Here 18 films with (10-10) faces are listed with work function and density of states near the Fermi level. These values were calculated in GPAW with r2SCAN. The structures used here come from an earlier relaxation with PBE.

| crystal | crystal structure | film | work function (eV) | DOS within 0.2 eV of the Fermi level (states/eV per atom) |
|---|---|---|---|---|
| Ta2N(10-10) | CdI2 type | 13.4 Å | 4.09 | 0.54 |
| TaMoN2(10-10) | – | 8 Å, N at the surface | 4.38 | 0.43 |
| NaHg2(10-10) | – | 14 Å, Hg at the surface | 3.84 | 0.39 |
| AuSn(10-10) | NiAs type | 3.8 Å | 4.46 | 0.63 |
| Mn3Bi2As(10-10) | – | 11 Å, As at the surface | 4.58 | 0.39 |
| MoC(10-10) | – | 10 Å, C at the surface | 4.43 | 0.38 |
| GaSe(10-10) | NiAs type | 16.3 Å | 4.94 | 0.27 |
| Pd3Te4I2(10-10) | – | 11 Å, I at the surface | 5.32 | 0.27 |
| Al2Si(10-10) | CdI2 type | 22.2 Å | 4.26 | 0.37 |
| HfN(10-10) | NiAs type | 13.6 Å | 3.91 | 0.31 |
| Mo4AsC3(10-10) | – | 10 Å, As at the surface | 5.01 | 0.56 |
| TaN(10-10) | P-62m | 6.0 Å | 3.56 | 0.38 |
| Na3In2Hg4(10-10) | – | 14 Å, In at the surface | 4.00 | 0.46 |
| ZnPtSn2(10-10) | P-3m1 | 15.2 Å | 4.41 | 0.39 |
| HfTa2C3(10-10) | P-3m1 | 11.1 Å | 4.52 | 0.27 |
| TaW2N3(10-10) | – | 8 Å, Ta at the surface | 4.26 | 0.60 |
| HfTi2C3(10-10) | P-3m1 | 5.5 Å | 4.27 | 0.69 |
| Ta3Mo3As2N4(10-10) | – | 8 Å, As at the surface | 4.92 | 0.54 |

Sorting the table by the work function does not bring the densities of states near the Fermi level into any clear order. Of the crystals in the table, Pd3Te4I2(10-10) has the largest work function, at 5.32 eV. The smallest work function belongs to TaN(10-10), at 3.56 eV. The work function hardly separates Al2Si(10-10) (4.26 eV) from HfTi2C3(10-10) (4.27 eV). The density of states near the Fermi level does, at 0.37 states/eV per atom against 0.69 states/eV per atom.